Listed are 11 point defects in crystals that contain tungsten with their change in volume per atom and distance to the site's neighbours, as calculated by PET-OMat-S+D3(BJ) in UPET.

```
crystal     crystal structure                                                              defect  change in volume (%)  mean distance to neighbours (Å)
WS2                  P6_3/mmc                                                            12.5% Ga                  1.16                            2.437
W4TeS7                   P3m1                                          Ta-doped, cell of 36 atoms                  0.33                            2.437
WMoTeSe3                 P3m1                                                             16.7% P                 -1.19                            2.446
W2Mo2Se3S5               P3m1                                          Nb-doped, cell of 36 atoms                  0.19                            2.457
W4Te3S5                  P3m1                                          Ta-doped, cell of 36 atoms                  0.17                            2.460
W2Mo2Se7S                  Cm                                                               25% V                 -0.66                            2.478
WMo3Se3S5                  Pm                                          Cl-doped, cell of 24 atoms                 -0.27                            2.481
W4Se7S                   P3m1                                          As-doped, cell of 36 atoms                 -0.10                            2.565
WSnSeS3                  P3m1  As-doped, −1% biaxial strain in the (0001) plane, cell of 24 atoms                 -0.49                            2.596
WMoTe2Se2                P3m1                                           I-doped, cell of 24 atoms                  0.36                            2.729
WMo3TeS7                 P3m1                                          Sb-doped, cell of 36 atoms                  1.82                            2.823
```

No clear relation between the change in volume per atom and the distance to the site's neighbours is found in this table.